Calculated density of states near the Fermi level and work function for films that contain niobium

For 13 films that contain niobium, the density of states near the Fermi level and work function were calculated with AM05 using SIESTA 5.4.2, and the results are collected below. Before these calculations, all structures had been relaxed with PBEsol.

```
crystal          crystal structure    film  DOS within 0.2 eV of the Fermi level (states/eV per atom)  work function (eV)
NbMnO4(100)                  I-4m2   5.8 Å                                                      0.144                 5.6
HfTi2Nb3C6(100)               C2/m   6.6 Å                                                      0.240                 3.7
NbCrO4(100)                  I-4m2   5.8 Å                                                      0.269                 4.4
TiNbN2(10-10)                P-3m1  10.1 Å                                                      0.531                 3.6
ZrNbN2(11-20)                P-6m2   7.6 Å                                                      0.640                 3.2
Nb2W3(110)                    C2/m  12.8 Å                                                      0.656                 3.8
ScNbC2(10-10)                 R-3m   5.5 Å                                                      0.689                 3.6
TaNbN(11-20)                  P3m1   6.2 Å                                                      0.756                 3.0
NbW2Mo2(010)                  Fmm2   4.5 Å                                                      0.907                 4.2
Nb2MnCrP2(100)              Pmn2_1   7.0 Å                                                      0.911                 3.8
Nb4CoSi(101)                P4/mcc   7.7 Å                                                      1.058                 3.7
NbMo(100)                     Cmmm   8.0 Å                                                      1.062                 3.2
TaNb(010)                     Cmmm   9.3 Å                                                      1.327                 4.2
```

No clear link between the density of states near the Fermi level and the work function shows up in these results. TaNb(010) has the highest density of states near the Fermi level in the table, at 1.327 states/eV per atom, and NbMnO4(100) the lowest, at 0.144 states/eV per atom.